# Crystals of four elements, with calculated longitudinal speed of sound, Poisson's ratio and Debye temperature

The longitudinal speed of sound, Poisson's ratio and Debye temperature listed here for 14 crystals of four elements are calculated values. We obtained them with PET-OMat-S in UPET. The mean atomic mass in the table is not a result of the calculations. It follows directly from the formula.

| crystal | structure | mean atomic mass (u) | longitudinal speed of sound (km/s) | Poisson's ratio | elastic Debye temperature (K) |
|---|---|---|---|---|---|
| TaNbVN3 | P3 | 61.1 | 7.297 | 0.27 | 609.7 |
| Co4Ni2Cu5Pt | Pmm2 | 72.2 | 5.043 | 0.34 | 362.2 |
| ZrTaCN | P3m1 | 74.5 | 6.448 | 0.27 | 526.3 |
| TiNb2CN2 | Amm2 | 45.6 | 8.364 | 0.24 | 727.6 |
| Nb3Co6AgW3 | Cm | 99.4 | 5.298 | 0.30 | 390.1 |
| Sc2ZrNbAg4 | Pmm2 | 88.2 | 4.153 | 0.36 | 240.8 |
| HfTi2TaN4 | P2/m | 63.9 | 6.657 | 0.28 | 554.4 |
| LaYGa4Rh6 | P6/mmm | 93.7 | 5.189 | 0.28 | 365.6 |
| Pb3TeSeS | P3m1 | 143.4 | 3.026 | 0.28 | 175.9 |
| Ge2SnTe2Se | Cm | 99.7 | 2.943 | 0.27 | 178.8 |
| ZrTa3Si3Ge | Pm | 98.9 | 5.160 | 0.30 | 359.7 |
| ZrHf2VN4 | Cmmm | 69.4 | 6.409 | 0.28 | 528.1 |
| ZnGeAsP | R3m | 61.0 | 4.454 | 0.33 | 267.2 |
| Ga3Fe3Co4Ni2 | P-3m1 | 60.8 | 5.250 | 0.38 | 338.9 |

Across the table, a higher longitudinal speed of sound tends to go with a higher Debye temperature. Ga3Fe3Co4Ni2 and Co4Ni2Cu5Pt are an example where the tendency fails: the longitudinal speed of sound of Ga3Fe3Co4Ni2 is higher (5.250 km/s against 5.043 km/s), and still its Debye temperature, 338.9 K, is lower than the 362.2 K found for Co4Ni2Cu5Pt. Of the crystals listed, TiNb2CN2 has the highest longitudinal speed of sound (8.364 km/s) and Ge2SnTe2Se the lowest (2.943 km/s). The 5 crystals that contain nitrogen have a mean longitudinal speed of sound of 7.035 km/s. The others have a mean of 4.502 km/s. Whether all of these crystals can be made is not something these calculations show. A few of them exist only on paper.